Using VASP at the PBEsol level, the formation energy, band gap and mean nearest-neighbour distance were computed for 6 crystals of three elements, and the table below reports them. The mean atomic mass is taken from the chemical formula and does not depend on the calculations.

```
crystal              formation energy (eV/atom)  band gap (eV)  mean nearest-neighbour distance (Å)  mean atomic mass (u)
K4ClF3 (Pm-3m)                            -2.44          5.457                                 2.83                    31
MgZn3Se4 (Cc)                             -0.79          1.497                                 2.45                    67
Hf3W2Si3 (P6_3/mcm)                       -0.67          0.000                                 2.64                   123
Ga3BP4 (R3m)                              -0.23          0.731                                 2.20                    43
CdSnS2 (I4/mcm)                           -0.04          0.000                                 2.63                    74
MnFe6Co (P4/mmm)                           0.03          0.000                                 2.41                    56
```

The two properties tend to move in opposite directions: where the formation energy is higher, the band gap is usually smaller. One exception is Ga3BP4 compared with Hf3W2Si3. Although the formation energy of Ga3BP4 is higher, at -0.23 eV/atom against -0.67 eV/atom, its band gap of 0.731 eV is larger than the 0.000 eV of Hf3W2Si3.